## Calculated shear modulus, longitudinal speed of sound and lattice parameter a of crystals of space group P2/m that contain copper

Below are 6 crystals of space group P2/m that contain copper with their shear modulus, longitudinal speed of sound and lattice parameter a, all computed with SevenNet-l3i5 using SevenNet.

| crystal | shear modulus (GPa) | longitudinal speed of sound (km/s) | a (Å) |
|---|---|---|---|
| Co3Cu5 | 59 | 5.57 | 5.060 |
| Co4NiCu2Pt | 72 | 5.28 | 4.357 |
| Mg4GaCuO6 | 73 | 7.16 | 5.242 |
| Co3Ni2Cu3 | 73 | 5.66 | 5.026 |
| Co2NiCu | 78 | 5.83 | 4.328 |
| Co3Ni4Cu | 89 | 6.03 | 4.995 |

No crystal in the table exceeds Co3Ni4Cu in shear modulus (89 GPa), and none falls below Co3Cu5 (59 GPa). In this table, a higher longitudinal speed of sound usually comes with a higher shear modulus. The tendency fails for Mg4GaCuO6 compared with Co2NiCu. Its longitudinal speed of sound is higher (7.16 km/s against 5.83 km/s), but its shear modulus is lower (73 GPa against 78 GPa).